**Crystals that contain sodium, computed minimum direct gaps**

For 6 crystals that contain sodium, minimum direct gaps were calculated with PBE+U, using GPAW. The results are tabulated below. All structures were relaxed with PBEsol before these calculations. The mass column is derived from the formula alone.

| crystal | structure | mean atomic mass (u) | minimum direct gap (eV) |
|---|---|---|---|
| KNa2ScF6 | Fm-3m | 24.4 | 5.16 |
| KNa2AlF6 | Fm-3m | 22.6 | 5.34 |
| NaTa2AgO6 | R3 | 58.9 | 2.02 |
| KNa2IrF6 | Fm-3m | 39.1 | 1.50 |
| CsNaNiF6 | F-43m | 36.5 | 2.61 |
| KNa2TlF6 | Fm-3m | 40.3 | 3.78 |

KNa2AlF6 has the largest minimum direct gap, 5.34 eV. KNa2IrF6 has the smallest, 1.50 eV. The table shows mean atomic mass falling as minimum direct gap rises. Crystals with a larger minimum direct gap mostly have a lower mean atomic mass. NaTa2AgO6 and KNa2IrF6 go against this tendency. NaTa2AgO6 has the larger minimum direct gap (2.02 eV against 1.50 eV), yet its mean atomic mass is higher: 58.9 u against 39.1 u.